Computed band gap, mean nearest-neighbour distance and density of crystals that contain lithium

The table lists band gap, mean nearest-neighbour distance and density for 7 crystals that contain lithium. We compute every value with r2SCAN, running VASP 6.6.1.

```
crystal    structure  band gap (eV)  mean nearest-neighbour distance (Å)  density (g/cm³)
K5LiS3         P-62m            2.1                               2.8148              1.8
NaLiNb2O6         R3            3.7                               1.9493              4.6
LiAl2AgO4      P-6m2            2.5                               1.8784              4.7
LiTl       CsCl type            0.0                               2.9870              8.6
LiMgAuSn       F-43m            0.0                               2.8655              8.0
LiGa2Ag      Heusler            0.0                               2.7550              6.6
Li2SnPbO4      P-6m2            0.0                               2.1136              5.8
```

- If we compare any two crystals, the one with the higher density most often has the smaller band gap.
- NaLiNb2O6 breaks this: its density is 4.6 g/cm³ against 1.8 g/cm³ for K5LiS3, so it has the higher density, yet its band gap of 3.7 eV is larger than the 2.1 eV of K5LiS3.
- If we scan the density column, LiTl comes out on top and K5LiS3 ends up at the bottom.